# Calculated Debye temperature and minimum optical phonon frequency of crystals of space group C2/m

We report here the Debye temperature and minimum optical phonon frequency of 14 crystals of space group C2/m, as calculated at the PET-OMat-S level in UPET.

```
crystal     elastic Debye temperature (K)  min. optical phonon at Γ (cm⁻¹)
HfTi3C4                            698.19                              187
Fe5Ni                              421.16                              146
Al2PtRh                            319.99                               99
Cd4Te2SeS                          207.10                              -39
TiNbAl6                            608.76                              160
Sc2GaIn2N5                         580.16                               93
NiIr7                              404.86                               86
Fe5Co2                             470.04                              118
In2Ni3Bi2                          225.44                               73
Zr3CN2                             661.14                              151
HfTi5W2C8                          690.79                               69
Ta4Co7Ni                           419.04                              -29
Mo3Si4Ge2                          615.46                              150
Al8Ge3C3                           398.62                             -233
```

At 698.19 K, the Debye temperature of HfTi3C4 is the highest in the set. The lowest value, 207.10 K, belongs to Cd4Te2SeS. Broadly speaking, the minimum optical phonon frequency follows the Debye temperature: where one is higher, the other is usually higher. The comparison of HfTi5W2C8 with Fe5Ni runs counter to this trend. Although HfTi5W2C8 has the higher Debye temperature of the two (690.79 K against 421.16 K), its minimum optical phonon frequency is lower (69 cm⁻¹ against 146 cm⁻¹). Ta4Co7Ni also departs from the trend when compared with Al2PtRh, as it combines a higher Debye temperature (419.04 K versus 319.99 K) with a lower minimum optical phonon frequency (-29 cm⁻¹ versus 99 cm⁻¹). Although their Debye temperatures are nearly equal, at 421.16 K for Fe5Ni and 419.04 K for Ta4Co7Ni, the two crystals differ markedly in minimum optical phonon frequency: 146 cm⁻¹ against -29 cm⁻¹. A negative frequency in this table should be read as an imaginary one, and any such mode indicates that the structure is unstable in the form considered.